**Table of band gaps for crystals of space group I-4m2 that contain sulfur**

This table reports the band gaps of 9 crystals of space group I-4m2 that contain sulfur, calculated with PBE using VASP 6.6.1. Mean atomic masses were obtained from the formulas and are not outputs of the calculations.

```
crystal    mean atomic mass (u)  band gap (eV)
Mg2Zn3S5                   40.5           2.42
Cd5Se2S3                   81.6           0.75
Cd2HgS3                    86.9           0.47
BeCdS4                     41.6           0.00
CdHg2S3                   101.6           0.00
PbTeS4                     77.2           0.16
Mg2ZnS3                    35.0           2.78
BeCd2S3                    55.0           1.66
ZnCd2SeS2                  72.2           0.94
```

Crystals with a larger band gap tend to have a lower mean atomic mass. This does not hold for Cd5Se2S3 compared with BeCdS4. With a larger band gap, 0.75 eV versus 0.00 eV, Cd5Se2S3 nonetheless has a higher mean atomic mass, 81.6 u versus 41.6 u. A mean band gap of 2.05 eV is found for the 3 entries that contain zinc, while the remaining entries give 0.51 eV.